Below are the maximum gap near the Fermi level and maximum atomic spin moment of 8 point defects in crystals that contain oxygen. The values come from optB86b-vdW calculations done in VASP 6.6.1, not from measurement. All structures were first relaxed with PBEsol and then used as they were.

| crystal | crystal structure | defect | max. gap near the Fermi level (eV) | max. spin moment of an atom (μB) |
|---|---|---|---|---|
| ZrMnO3 | R-3 | Mn interstitial, cell of 41 atoms | 0.896 | 4.3 |
| Au2O3 | Fdd2 | N-doped, cell of 30 atoms | 0.882 | 0.6 |
| YNbO4 | C2/c | 6.25% N | 2.484 | 0.5 |
| BaNiO3 | P6_3mc | Ag-doped, cell of 30 atoms | 0.420 | 0.3 |
| SiO2 | P3_121 | H-doped, cell of 27 atoms | 2.869 | 0.3 |
| Al3GaO6 | Cm | Pb-doped, cell of 30 atoms | 2.018 | 0.3 |
| LaAlO3 | Imma | Zn-doped, cell of 40 atoms | 3.729 | 0.1 |
| ZrO2 | P4_2/nmc | Ga-doped, cell of 24 atoms | 4.027 | 0.1 |

In most cases, the crystal with the larger maximum gap near the Fermi level has the smaller maximum atomic spin moment. Against the tendency, the maximum atomic spin moment of the Mn interstitial in ZrMnO3 is larger than that of Ag-doped BaNiO3 (4.3 μB against 0.3 μB), even though the Mn interstitial in ZrMnO3 has the larger maximum gap near the Fermi level (0.896 eV against 0.420 eV).